## Calculated change in volume per atom and distance to the site's neighbours of zirconium-doped crystals

Calculations with PBEsol in Quantum ESPRESSO gave the change in volume per atom and distance to the site's neighbours shown here. The table contains 14 zirconium-doped crystals.

| crystal | crystal structure | defect | change in volume (%) | mean distance to neighbours (Å) |
|---|---|---|---|---|
| LaYO3 | P3m1 | Zr-doped, cell of 30 atoms | -0.79 | 2.05 |
| Sc5Si3 | P6_3/mcm | Zr-doped, cell of 32 atoms | -0.31 | 3.20 |
| HfMoN2 | P-6m2 | Zr-doped, cell of 36 atoms | 0.17 | 2.32 |
| Ta | bcc | Zr-doped, cell of 32 atoms | 0.58 | 2.89 |
| Sc2GaN3 | P-3m1 | Zr-doped, cell of 24 atoms | 0.60 | 2.21 |
| SnO2 | P4_2/mnm | Zr-doped, cell of 24 atoms | 0.72 | 2.09 |
| NbRu2Mo | P4/mmm | Zr-doped, cell of 32 atoms | 0.76 | 2.88 |
| CdTe | zinc blende | Zr-doped, cell of 32 atoms | 0.78 | 2.82 |
| Nb2AsP | Pc | Zr-doped, cell of 32 atoms | 1.03 | 2.61 |
| TaNbAl6 | P4/mmm | Zr-doped, cell of 32 atoms | 1.21 | 2.85 |
| ScMnO3 | P6_3cm | Zr-doped, cell of 30 atoms | 1.28 | 2.15 |
| TiPd2 | I4/mmm | Zr-doped, cell of 27 atoms | 1.41 | 2.90 |
| SrTiO3 | cubic perovskite | Zr-doped, cell of 40 atoms | 2.45 | 2.03 |
| GaN | wurtzite | Zr-doped, cell of 36 atoms | 2.96 | 2.06 |

These data show no clear dependence of the change in volume per atom on the distance to the site's neighbours. Zr-doped SnO2 and Zr-doped GaN have nearly the same distance to the site's neighbours, at 2.09 Å and 2.06 Å. Their values of the change in volume per atom differ clearly, at 0.72 % and 2.96 %.